Films with (11-20) faces: electron affinity, ionisation energy, minimum direct gap and surface energy

This table contains calculated values of electron affinity, ionisation energy, minimum direct gap and surface energy for 6 films with (11-20) faces. All calculations were done in GPAW 26.7.0 using r2SCAN.

\begin{tabular}{lrrrrrr}
\hline
crystal & crystal structure & film & electron affinity (eV) & ionisation energy (eV) & minimum direct gap (eV) & surface energy (J/m²) \\
\hline
Zn2TeSe(11-20) & P3m1 & 8.4 Å & 3.3 & 5.78 & 2.446 & 0.3 \\
Zn2TeS(11-20) & R3m & 6.1 Å & 3.6 & 5.77 & 2.365 & 0.3 \\
Al2PN(11-20) & P3m1 & 5.2 Å & 3.7 & 5.57 & 2.047 & 0.8 \\
AlBN2(11-20) & P3m1 & 8.6 Å & 2.1 & 5.31 & 3.232 & 1.0 \\
Na2PdC2(11-20) & P-3m1 & 4.5 Å & 1.8 & 3.24 & 1.511 & 0.5 \\
Cs2O(11-20) & R-3m & 12.4 Å & 1.0 & 2.07 & 1.169 & 0.2 \\
\hline
\end{tabular}

For most crystals in the table, a larger minimum direct gap corresponds to a higher ionisation energy. One exception is AlBN2(11-20). Its minimum direct gap is larger than that of Zn2TeS(11-20) (3.232 eV against 2.365 eV), but its ionisation energy, 5.31 eV, is lower than that of Zn2TeS(11-20), 5.77 eV. With 3.232 eV, AlBN2(11-20) has the largest minimum direct gap in the table, while Cs2O(11-20) has the smallest, 1.169 eV.